# Crystals of space group P-1: transverse speed of sound and bulk modulus

The table lists transverse speed of sound and bulk modulus for 12 crystals of space group P-1. All values were calculated with SevenNet-l3i5 in SevenNet.

```
crystal      transverse speed of sound (km/s)  bulk modulus (GPa)
Hf2SiSnO8                                 3.7              206.44
HfTi2VO8                                  4.0              216.48
ZrHfGe2O8                                 3.9              201.05
Zr7P4O8                                   3.0              113.25
NaLiCu2O4                                 2.7               67.21
HfGeSn2O8                                 3.6              190.04
HfGe2SnO8                                 3.8              194.38
ScTaO4                                    3.4              169.28
Sr3Cu2PbO6                                2.6               94.21
Hf2TiVO8                                  3.6              215.42
V2ZnP4O14                                 2.9               60.82
Zr4TaNbW2C8                               3.9              279.86
```

Bulk modulus and transverse speed of sound go together, as a rule. A higher bulk modulus mostly comes with a higher transverse speed of sound. Exceptions exist. Take Hf2TiVO8: its bulk modulus, 215.42 GPa, is higher than that of HfGe2SnO8, 194.38 GPa. Yet its transverse speed of sound, 3.6 km/s, is lower than that of HfGe2SnO8, 3.8 km/s.